Minimum direct gap and ionisation energy for a set of films that contain phosphorus

Using GPAW with LDA, minimum direct gap and ionisation energy were computed for 8 films that contain phosphorus, and these values make up the table below. All geometries come from an earlier relaxation with PBE.

| crystal | crystal structure | film | minimum direct gap (eV) | ionisation energy (eV) |
|---|---|---|---|---|
| AlGa3AsP3(010) | Cm | 5.9 Å | 0.5 | 5.61 |
| AlGa2As2P(010) | Imm2 | 6.0 Å | 0.7 | 5.53 |
| GaP(10-10) | wurtzite | 10.1 Å | 1.5 | 5.43 |
| Al2Ga3As3P2(100) | Imm2 | 8.0 Å | 1.2 | 5.39 |
| Ga2AsP(11-20) | R3m | 6.0 Å | 0.6 | 5.36 |
| In2B2AsP3(11-20) | – | 7 Å, As at the surface | 0.8 | 5.01 |
| Ga4BiSbP2(11-20) | – | 8 Å, Bi at the surface | 1.0 | 4.91 |
| Ga2In2AsPN2(11-20) | – | 7 Å, P at the surface | 0.5 | 4.85 |

Comparing minimum direct gap with ionisation energy row by row, no consistent pattern appears. Averaged over the 3 crystals that contain aluminium, the ionisation energy comes to 5.51 eV, compared with 5.11 eV for the rest.